# Computed formation energy and lattice parameter a for crystals of space group P4_2/mnm that contain oxygen

The formation energy and lattice parameter a in this table rest on calculations with r2SCAN in GPAW and cover 6 crystals of space group P4_2/mnm that contain oxygen. The formula gives the mean atomic mass directly. It is not an outcome of the calculations.

```
crystal,mean atomic mass (u),formation energy (eV/atom),a (Å)
HfO2,70,-3.7590,4.8418
VO2,28,-2.5812,4.5758
Nb2MoO6,42,-2.5388,4.9114
Ta2CuO6,58,-2.5206,4.7724
SnO2,50,-1.8865,4.7496
BiO2,80,-1.0018,5.1017
```

Of all entries, BiO2 has the largest lattice parameter a (5.1017 Å) and VO2 the smallest lattice parameter a (4.5758 Å). In most pairs of crystals, the one with the higher mean atomic mass also has the larger lattice parameter a. Ta2CuO6 runs against this trend. Its mean atomic mass is higher than that of Nb2MoO6 (58 u against 42 u), yet its lattice parameter a is smaller (4.7724 Å against 4.9114 Å).